## Worked example: mean nearest-neighbour distance, formation energy and density of crystals of space group P-3m1 that contain selenium

The following table collects the mean nearest-neighbour distance, formation energy and density for 17 crystals of space group P-3m1 that contain selenium. Every entry comes from a calculation with PBE+D3(BJ) in VASP.

| crystal | mean nearest-neighbour distance (Å) | formation energy (eV/atom) | density (g/cm³) |
|---|---|---|---|
| TiTeSe | 2.624 | -0.795 | 5.96 |
| HfPtSe4 | 2.591 | -0.846 | 8.52 |
| Hf2TeSe3 | 2.717 | -1.201 | 7.91 |
| GaInSe2 | 2.572 | -0.491 | 5.28 |
| ScSe | 2.654 | -1.524 | 4.74 |
| LiV3Se6 | 2.489 | -0.771 | 5.93 |
| HfVSe2S2 | 2.518 | -1.051 | 6.24 |
| Ti2VSnSe8 | 2.576 | -0.772 | 5.77 |
| TiSn3Se8 | 2.684 | -0.526 | 5.87 |
| Sn3Se4S2 | 2.672 | -0.411 | 5.54 |
| Ti2TeSe3 | 2.594 | -1.009 | 5.91 |
| Zr3Se2S4 | 2.600 | -1.551 | 4.57 |
| Bi2SeS2 | 2.692 | -0.014 | 5.62 |
| Cd3SeS2 | 2.741 | -0.572 | 6.37 |
| ZrTi4Se10 | 2.572 | -1.151 | 5.60 |
| ZrPt2Se6 | 2.575 | -0.697 | 8.22 |
| Pt3Te2Se4 | 2.582 | -0.359 | 10.05 |

Plotting mean nearest-neighbour distance against formation energy for this table would show a scatter without a clear trend. If we sort by mean nearest-neighbour distance, Cd3SeS2 comes out on top with 2.741 Å and LiV3Se6 ends up last with 2.489 Å.